Crystals of space group C2/m: Young's modulus, minimum optical phonon frequency, longitudinal speed of sound and transverse speed of sound

For 14 crystals of space group C2/m we computed the Young's modulus, minimum optical phonon frequency, longitudinal speed of sound and transverse speed of sound at the MACE-MPA-0 level in MACE. The results are given in the following table.

| crystal | Young's modulus (GPa) | min. optical phonon at Γ (cm⁻¹) | longitudinal speed of sound (km/s) | transverse speed of sound (km/s) |
|---|---|---|---|---|
| Rb2LaLuS4 | 59 | 62.8 | 3.983 | 2.32 |
| TaNb4As5 | 125 | -25.9 | 4.818 | 2.35 |
| Co3RuSi8 | 103 | 57.8 | 6.586 | 2.66 |
| Zr2HfN3 | 336 | 95.7 | 6.841 | 3.76 |
| Ta4Ru2N3 | 240 | 67.2 | 5.028 | 2.53 |
| Ge4TeSeS2 | 79 | -75.9 | 4.385 | 2.43 |
| Co2PdPt | 240 | 97.5 | 4.983 | 2.69 |
| Cs2CuAuO2 | 16 | 37.4 | 2.217 | 1.04 |
| GaBiO3 | 85 | 39.8 | 4.421 | 2.08 |
| Nb2Mo3 | 228 | 151.1 | 6.338 | 2.98 |
| Ga2In2GeO8 | 146 | 91.5 | 6.072 | 3.15 |
| Zr3Si2O10 | 119 | 51.3 | 5.639 | 3.28 |
| AlGa2Ag3O6 | 157 | 90.6 | 5.796 | 2.99 |
| WGeSn | 209 | 83.8 | 4.763 | 2.59 |

Crystals with a higher Young's modulus tend to have a higher minimum optical phonon frequency as well, though not in every case. One exception is TaNb4As5 compared with Rb2LaLuS4: TaNb4As5 has the higher Young's modulus of the two (125 GPa against 59 GPa), yet its minimum optical phonon frequency is lower (-25.9 cm⁻¹ against 62.8 cm⁻¹). The same happens with Ta4Ru2N3 and Ga2In2GeO8. The Young's modulus of Ta4Ru2N3, at 240 GPa, is higher than the 146 GPa of Ga2In2GeO8, but the minimum optical phonon frequency of Ta4Ru2N3 is lower, at 67.2 cm⁻¹ against 91.5 cm⁻¹. For the Young's modulus, the range runs from 16 GPa for Cs2CuAuO2 up to 336 GPa for Zr2HfN3. In the phonon table, negative frequencies stand for imaginary ones, which means the structure is not stable in this form.